Table of density of states near the Fermi level, work function and surface energy: films with (010) faces that contain carbon

The following table holds 8 films with (010) faces that contain carbon together with their density of states near the Fermi level, work function and surface energy, all calculated by me with PBE in CP2K.

| crystal | crystal structure | film | DOS within 0.2 eV of the Fermi level (states/eV per atom) | work function (eV) | surface energy (J/m²) |
|---|---|---|---|---|---|
| PtSi2SnC2(010) | Imm2 | 9.7 Å | 0.16 | 4.919 | 1.36 |
| ZrTiC2(010) | Pmmn | 6.8 Å | 0.18 | 4.077 | 1.52 |
| Ta2NbC3(010) | Immm | 6.7 Å | 0.36 | 3.522 | 1.56 |
| ZrTa4C5(010) | Immm | 6.8 Å | 0.34 | 3.502 | 1.61 |
| TiTa2C3(010) | Immm | 8.9 Å | 0.25 | 3.674 | 1.62 |
| Nb2CN(010) | C2/m | 7.9 Å | 0.46 | 3.734 | 2.62 |
| Hf4CN3(010) | C2/m | 8.1 Å | 0.49 | 3.294 | 3.04 |
| LiBC5(010) | Amm2 | 3.8 Å | 0.18 | 5.736 | 3.48 |

Among these crystals, the density of states near the Fermi level of Hf4CN3(010) is highest, at 0.49 states/eV per atom, while that of PtSi2SnC2(010) is lowest, at 0.16 states/eV per atom. Crystals with a higher density of states near the Fermi level mostly have a smaller work function. The tendency does not hold for Nb2CN(010) and ZrTa4C5(010): although the density of states near the Fermi level of Nb2CN(010) (0.46 states/eV per atom) is higher than that of ZrTa4C5(010) (0.34 states/eV per atom), the work function of Nb2CN(010) (3.734 eV) is larger than that of ZrTa4C5(010) (3.502 eV).